Crystals that contain arsenic: shear modulus and Poisson's ratio

Calculations with PET-OMat-S+D3(BJ), performed in UPET 0.3.1, yield the shear modulus and Poisson's ratio of the 13 crystals that contain arsenic listed below. Whether each of these crystals can be synthesized is not decided by such calculations, and some are known only as computed structures.

```
crystal               shear modulus (GPa)  Poisson's ratio
Mg2AsCl (R3m)                         8.9           0.3642
As2Te2Se (R3m)                       17.4           0.3135
Rb4CdAsP (R3m)                        6.3           0.3100
Al3In3SbAs3P2 (P31m)                 30.6           0.2919
Al4SbAsP2 (Pm)                       35.5           0.2891
Ga2InAs3 (P6_3mc)                    30.4           0.2826
Al3InSbAsP2 (Pm)                     34.3           0.2812
Al2AsP (Cm)                          42.5           0.2776
Al7Sb3As3P (P1)                      35.7           0.2717
Ga12BiSb2As3P6 (P1)                  36.6           0.2628
Ga3SbAsP (Cm)                        37.1           0.2551
GaAs (zinc blende)                   39.1           0.2533
Si2AsP (Cm)                          31.4           0.1507
```

A higher Poisson's ratio goes, as a rule, with a lower shear modulus. Of Al2AsP and Si2AsP, it is Al2AsP that has the higher Poisson's ratio (0.2776, against 0.1507 for Si2AsP). Its shear modulus, however, is higher: 42.5 GPa against 31.4 GPa. With respect to the Poisson's ratio, the extremes are Mg2AsCl at 0.3642 and Si2AsP at 0.1507.